# Calculated formation energy, net spin moment per atom and volume per atom for crystals that contain potassium

This table holds calculated values of formation energy, net spin moment per atom and volume per atom for 17 crystals that contain potassium. The calculations used PBE+U and were run in VASP. No calculation was needed for the mean atomic mass, which follows from the formula.

```
crystal     structure  mean atomic mass (u)  formation energy (eV/atom)  net moment per atom (μB)  volume per atom (Å³)
KV3AlO8            Cm                  26.7                      −2.605                     0.231                 11.17
K2Mn8O17         C2/m                  29.2                      −1.765                     0.889                 12.85
KNa2Fe2F7      I4/mmm                  27.5                      −2.779                     0.000                 14.51
RbK2Co3F9          P1                  34.1                      −2.657                     0.400                 14.78
K3Li2VF9         Amm2                  23.5                      −2.978                     0.067                 15.07
K2MnNi3F12       R-3m                  29.8                      −2.574                     0.500                 15.17
K2Co2O3        P2_1/c                  34.9                      −1.384                     0.000                 15.31
K2Na4Mn3O6       C2/c                  28.7                      −1.645                     0.000                 15.70
KBa2Co3O6        Fmm2                  48.9                      −1.868                     0.250                 15.77
K3LiVO4          C2/c                  26.6                      −1.959                     0.111                 16.78
K2Fe3PdO6        R-3m                  37.3                      −1.442                     0.333                 17.00
Rb2KFe3O6         P-1                  39.5                      −1.646                     0.417                 17.79
KNiW2O8         P-3m1                  49.5                      −1.853                     0.000                 17.84
CsKMnF5          C2/m                  40.2                      −2.959                     0.500                 18.33
CsKMnF4        P4/mmm                  43.3                      −2.988                     0.000                 19.18
K6TiVO7            Pc                  29.7                      −2.342                     0.067                 19.74
Cs3K3MnO4      P6_3mc                  57.7                      −1.395                     0.455                 23.54
```

We find no clear link between the mean atomic mass and the net spin moment per atom for this set of crystals. With mean atomic masses of 29.2 u and 29.7 u, K2Mn8O17 and K6TiVO7 are close in mean atomic mass. Their net spin moments per atom differ clearly, at 0.889 μB and 0.067 μB.